## A look at densities of states near the Fermi level in crystals that contain silicon

For 10 crystals that contain silicon, the densities of states near the Fermi level shown below come from calculations with LDA, run in GPAW. These values rest on structures that had already been relaxed with a different method, r2SCAN. The mean atomic mass is not a result of the calculations. It follows directly from the chemical formula.

```
crystal,structure,DOS within 0.2 eV of the Fermi level (states/eV per atom),mean atomic mass (u)
TaSiAs,P4/nmm,0.248,94.7
Ni2PtIrSi4,Pm,0.276,77.1
V3WSi2,Fmm2,1.050,65.5
NiPtSi4,R-3m,0.327,61.0
ScPdSi,P-62m,0.576,59.8
TiNbWSi6,P2,0.352,54.8
ZrTiMoSi6,P2,0.273,44.8
Ti2NbVSi4,Pmmm,0.569,44.0
TiVMoSi6,P2,0.396,40.4
CoNi2Si6,I4/mmm,0.162,38.3
```

Looking at density of states near the Fermi level alone, V3WSi2 leads with 1.050 states/eV per atom, and CoNi2Si6 trails with 0.162 states/eV per atom. No clear pattern links density of states near the Fermi level and mean atomic mass among these crystals.